# Values of band gaps for crystals of space group R3 that contain oxygen

This table contains calculated band gaps for 9 crystals of space group R3 that contain oxygen. Method: PBE+D3(BJ). Code: Quantum ESPRESSO. The atomic positions and cell shapes come from an earlier relaxation with PBE. The column of mean atomic mass is obtained directly from the composition.

| crystal | band gap (eV) | mean atomic mass (u) |
|---|---|---|
| AlBi3O6 | 2.35 | 75.0 |
| GaIn3O6 | 1.16 | 51.0 |
| AlIn3O6 | 1.58 | 46.7 |
| MgZnSn2O6 | 1.85 | 42.3 |
| Zn2SiSnO6 | 1.82 | 37.4 |
| Al2GaInO6 | 2.97 | 33.5 |
| MgZnSiSnO6 | 2.69 | 33.2 |
| AlGa3O6 | 3.03 | 33.2 |
| MgZnSi2O6 | 4.37 | 24.2 |

Crystals with a larger band gap tend to have a lower mean atomic mass. An exception is AlBi3O6: its band gap is larger than that of AlIn3O6 (2.35 eV against 1.58 eV), yet its mean atomic mass is higher (75.0 u against 46.7 u). The band gap ranges from 1.16 eV for GaIn3O6 to 4.37 eV for MgZnSi2O6.